# Table of volumes per atom for crystals of space group P6/mmm

We ran vdW-DF-cx calculations in SIESTA 5.4.2 for 7 crystals of space group P6/mmm and report their volumes per atom in the following table. The mean atomic mass is listed for reference and follows from the formula, not from any calculation.

```
crystal,mean atomic mass (u),volume per atom (Å³)
ScPt5,170,17.5
CaZn5,61,16.6
AgRu3Si2,78,15.6
CaCu5,60,14.7
MgB2,15,9.7
ZnBe5,18,9.3
LiC12,12,8.6
```

The volume per atom ranges from 8.6 Å³ for LiC12 to 17.5 Å³ for ScPt5. As a rule, the mean atomic mass tends to be higher where the volume per atom is larger. Compare CaZn5 and AgRu3Si2: CaZn5 has a larger volume per atom, 16.6 Å³ against 15.6 Å³, and still its mean atomic mass of 61 u is lower than the 78 u of AgRu3Si2.